Table of volume per atom and density for crystals of space group Pm

This entry collects volume per atom and density of 10 crystals of space group Pm, each obtained with PBE+D3(BJ) in GPAW.

```
crystal         volume per atom (Å³)  density (g/cm³)
ZrVSe2S2                        20.1             5.01
MoSeS                           18.5             6.20
Bi4Sb4Te3Se3S6                  27.1             6.53
InSb3Te5Se                      30.0             6.62
Ti2W2Se5S3                      19.4             6.81
Zr2Hf2Te3Se5                    25.9             7.04
Mo4Te7Se                        23.6             7.95
Ta3ReTe4S4                      21.5             8.81
Re4Te3S5                        19.7             9.06
ReW2MoTe8                       24.3             9.51
```

InSb3Te5Se has the largest volume per atom in the table (30.0 Å³), and MoSeS has the smallest volume per atom (18.5 Å³). The table gives no sign of a systematic relation between volume per atom and density. Density in g/cm³ equals 1.6605 times the mean atomic mass in u, divided by the volume per atom in Å³. The 7 crystals that contain tellurium have a mean volume per atom of 24.6 Å³, the others one of 19.3 Å³.